## Computed volume per atom and maximum atomic spin moment for crystals that contain manganese

Listed below are the volume per atom and maximum atomic spin moment of 9 crystals that contain manganese, as calculated with optPBE-vdW in VASP.

```
crystal,volume per atom (Å³),max. spin moment of an atom (μB)
ScMn3S4 (R-3m),17.3,4.047
La2MnNiO6 (R-3),11.9,2.881
La2MnCdO6 (R-3),13.3,2.719
CaLa2MnO6 (R-3),13.4,2.715
La2MnZnO6 (R-3),12.2,2.700
MnCdO3 (I4/mcm),10.6,2.685
MnIn2 (P4/mmm),21.8,2.507
MnB (I4_1/amd),8.4,1.758
MnGa2 (P4/mmm),16.2,1.627
```

- Sorting the entries by volume per atom does not put them in any recognisable order of maximum atomic spin moment.
- Of all entries, MnIn2 has the largest volume per atom (21.8 Å³) and MnB the smallest (8.4 Å³).
- Averaged over the 5 crystals that contain oxygen, the volume per atom is 12.3 Å³, against 15.9 Å³ for the rest.